### Table of crystals of space group P6_3/mmc with their elastic constant C12, density and elastic constant C13

Each row of the table belongs to one of 11 crystals of space group P6_3/mmc and shows its elastic constant C12, density and elastic constant C13, as VASP calculates them with rev-vdW-DF2.

```
crystal	C12 (GPa)	density (g/cm³)	C13 (GPa)
CdSe	59.15	5.728	32.2
TiTe2	27.04	6.115	15.9
MoTe2	31.48	7.668	12.2
WTe2	25.87	9.541	11.7
WSe2	38.11	9.177	11.5
MoS2	55.94	4.966	11.2
WS2	53.70	7.633	10.8
GaS	28.16	3.874	10.0
GaSe	23.06	4.934	9.2
GaP	97.35	3.383	2.0
BN	200.44	2.307	-2.8
```

Crystals with a higher density mostly have a higher elastic constant C13 as well. The tendency does not hold for WSe2 and CdSe. Although WSe2 has a higher density (9.177 g/cm³ against 5.728 g/cm³), its elastic constant C13 is lower than that of CdSe (11.5 GPa against 32.2 GPa). Crystals that contain tungsten, 3 in this table, reach a mean density of 8.784 g/cm³, while the others average 4.872 g/cm³.